Table of calculated electron affinity, ionisation energy and minimum direct gap: films with (11-20) faces

Below are 16 films with (11-20) faces, each with its electron affinity, ionisation energy and minimum direct gap as calculated with r2SCAN in the unnamed plane-wave code.

| crystal | crystal structure | film | electron affinity (eV) | ionisation energy (eV) | minimum direct gap (eV) |
|---|---|---|---|---|---|
| K2PtC2(11-20) | P-3m1 | 12.7 Å | 2.02 | 2.446 | 0.4 |
| LiNbO2(11-20) | P6_3/mmc | 5.7 Å | 2.58 | 2.782 | 0.2 |
| SiSn2C(11-20) | R3m | 3.8 Å | 4.07 | 4.608 | 0.7 |
| Si(11-20) | P6_3/mmc | 15.3 Å, H-capped | 3.53 | 4.646 | 1.4 |
| SnGeSiC(11-20) | R3m | 7.5 Å | 4.38 | 4.719 | 0.4 |
| Ga2In2AsPN2(11-20) | – | 7 Å, P at the surface | 4.61 | 4.829 | 0.4 |
| Si2Ge3Sn(11-20) | P3m1 | 6.1 Å, H-capped | 3.13 | 4.832 | 1.7 |
| AlGaIn3Sb5(11-20) | R3m | 6.8 Å | 4.48 | 4.891 | 0.7 |
| Ge3Sn(11-20) | P3m1 | 6.2 Å, H-capped | 3.08 | 5.100 | 2.2 |
| AlInP2(11-20) | P3m1 | 10.0 Å | 3.86 | 5.659 | 2.1 |
| Hg2SeS(11-20) | P3m1 | 10.6 Å | 4.92 | 5.728 | 0.8 |
| ZnCdO2(11-20) | P3m1 | 6.7 Å | 4.64 | 5.856 | 1.2 |
| Zn2SeS(11-20) | P3m1 | 7.8 Å | 3.34 | 6.251 | 2.9 |
| CdSnO3(11-20) | R3c | 11.1 Å | 5.50 | 6.750 | 1.3 |
| AlGaO3(11-20) | R-3 | 7.4 Å | 4.27 | 7.307 | 3.0 |
| Li2TaSbO6(11-20) | R-3 | 10.4 Å | 4.45 | 7.449 | 3.0 |

Crystals with a higher ionisation energy mostly have a larger minimum direct gap as well. The tendency does not hold between AlGaIn3Sb5(11-20) and Si(11-20): the ionisation energy is 4.891 eV for AlGaIn3Sb5(11-20) and 4.646 eV for Si(11-20), but the minimum direct gap is 0.7 eV for AlGaIn3Sb5(11-20) and 1.4 eV for Si(11-20), so AlGaIn3Sb5(11-20) has the smaller minimum direct gap. Averaged over the 3 crystals that contain carbon, the minimum direct gap is 0.5 eV, compared with 1.6 eV for the rest. The ionisation energy hardly separates Ga2In2AsPN2(11-20) (4.829 eV) from Si2Ge3Sn(11-20) (4.832 eV), while the minimum direct gap does: 0.4 eV against 1.7 eV.